**Band gaps across crystals that contain lithium**

Values for band gaps of 6 crystals that contain lithium come from rVV10 calculations run in VASP. All structures had been relaxed with PBEsol before these runs. The mean atomic mass needs no calculation, just the formula.

| crystal | structure | band gap (eV) | mean atomic mass (u) |
|---|---|---|---|
| Li2ZrMoO4 | P-6m2 | 0.000 | 33.1 |
| LiZnFe2As2 | Pmma | 0.000 | 55.6 |
| Li3PtSn4 | P2/m | 0.000 | 86.3 |
| Li2SnN2 | P-3m1 | 2.043 | 32.1 |
| LiTaO3 | R3c | 3.813 | 47.2 |
| LiAsF6 | R-3 | 4.934 | 24.5 |

The mean atomic mass and the band gap tend to move in opposite directions: higher mean atomic mass, smaller band gap. LiTaO3 and Li2ZrMoO4 go against this: LiTaO3 has the higher mean atomic mass (47.2 u vs 33.1 u), yet its band gap is larger (3.813 eV vs 0.000 eV).